Minimum direct gap and effective electron mass of crystals that contain aluminium

The table below lists the minimum direct gap and effective electron mass of 16 crystals that contain aluminium, which we calculate with PBE in CP2K 2026.2.

| crystal | minimum direct gap (eV) | electron mass (mₑ) |
|---|---|---|
| MgAl2SnO6 (R32) | 1.6 | 0.3 |
| CaLaTiAlO6 (F-43m) | 2.8 | 1.0 |
| AlGaInN3 (Imm2) | 1.0 | 0.1 |
| ScAl3O6 (R3) | 5.1 | 2.6 |
| ScAl3O6 (Pm) | 3.2 | 0.6 |
| TaNbAl2N4O2 (P1) | 3.0 | 3.0 |
| YAlN2 (I4_1/amd) | 1.1 | 0.3 |
| LaYAl2O6 (Imm2) | 4.2 | 0.7 |
| Al4As3P (R3m) | 1.9 | 0.4 |
| Al2Au2TeSe3 (C2) | 0.9 | 0.1 |
| AlGa4InP6 (P3m1) | 0.9 | 0.2 |
| AlGaBN3 (C222_1) | 3.5 | 0.4 |
| AlNO4 (P6_3mc) | 4.1 | 0.7 |
| Al5Sb2P3 (R3m) | 0.4 | 0.4 |
| ScAlO3 (R32) | 4.4 | 1.9 |
| YAlInN3 (P2_1) | 2.2 | 0.4 |

In most cases, a larger effective electron mass goes together with a larger minimum direct gap. One departure is seen for TaNbAl2N4O2, whose effective electron mass of 3.0 mₑ is larger than the 0.7 mₑ of LaYAl2O6, while its minimum direct gap of 3.0 eV is smaller than the 4.2 eV of LaYAl2O6. For the 3 crystals that contain scandium, the mean effective electron mass is 1.7 mₑ. For all others it is 0.6 mₑ.

These results say nothing about whether every crystal here can actually be made. Some exist only on paper.